# Crystals of two elements compared by density and density of states near the Fermi level

Here we collect the density and density of states near the Fermi level of 9 crystals of two elements. Every value was calculated with HISS, using the unnamed code.

| crystal | structure | density (g/cm³) | DOS within 0.2 eV of the Fermi level (states/eV per atom) |
|---|---|---|---|
| Ti2N | rutile | 5.08 | 0.338 |
| GaAs | rock salt | 6.45 | 0.461 |
| BaPb5 | P6/mmm | 9.85 | 0.376 |
| InPd5 | P-62m | 11.47 | 0.359 |
| TaAs | rock salt | 12.11 | 0.630 |
| Hf2N | Pnnm | 13.45 | 0.293 |
| HfN | NiAs type | 13.90 | 0.190 |
| VW3 | Fm-3m | 16.68 | 0.302 |
| HfW2 | cubic Laves | 16.70 | 0.242 |

If you sort the crystals by density, the density of states near the Fermi level generally falls as you go, if not at every single step. Not all crystals follow this pattern. The density is higher for TaAs (12.11 g/cm³) than for Ti2N (5.08 g/cm³), whereas the density of states near the Fermi level of TaAs (0.630 states/eV per atom) is higher than that of Ti2N (0.338 states/eV per atom). The density of states near the Fermi level ranges from 0.190 states/eV per atom for HfN up to 0.630 states/eV per atom for TaAs. The 3 crystals that contain hafnium have a mean density of states near the Fermi level of 0.242 states/eV per atom. The others average 0.411 states/eV per atom.